**Calculated band gaps for a set of crystals that contain indium**

Tabulated are calculated band gaps (optB88-vdW, SIESTA) for 13 crystals that contain indium. The calculations use structures previously relaxed with PBEsol. Mean atomic masses derive from the chemical formulas, not from the calculations.

| crystal | band gap (eV) | mean atomic mass (u) |
|---|---|---|
| Al3Ga2InAs2P4 (P1) | 1.47 | 50.7 |
| InBiS3 (P2_1/m) | 1.23 | 84.0 |
| Al3Ga2InN6 (P3m1) | 1.16 | 34.9 |
| YAlInN3 (I4mm) | 1.08 | 45.5 |
| GaIn4P5 (Imm2) | 0.81 | 68.4 |
| VInC2 (P6_3mc) | 0.58 | 47.4 |
| AlIn2As3 (I-4m2) | 0.38 | 80.2 |
| AlIn3N4 (R3m) | 0.28 | 53.4 |
| Ga4In4Bi4Sb3As (R3m) | 0.00 | 125.9 |
| GaInSbP (R3m) | 0.00 | 84.3 |
| Ba4Mg2In2Si3Ge (Fmm2) | 0.00 | 82.0 |
| In4Sb3P (Pmm2) | 0.00 | 106.9 |
| GaIn2As3 (I-4m2) | 0.00 | 87.4 |

Band gap and mean atomic mass tend to move in opposite directions across the table. An exception is InBiS3: its band gap is larger than that of VInC2 (1.23 eV against 0.58 eV), yet its mean atomic mass is higher (84.0 u against 47.4 u). Likewise, the larger band gap of Al3Ga2InAs2P4 relative to Al3Ga2InN6 (1.47 eV vs. 1.16 eV) coincides with a higher mean atomic mass (50.7 u vs. 34.9 u). The 3 crystals that contain antimony have a mean band gap of 0.00 eV, against 0.70 eV for the rest.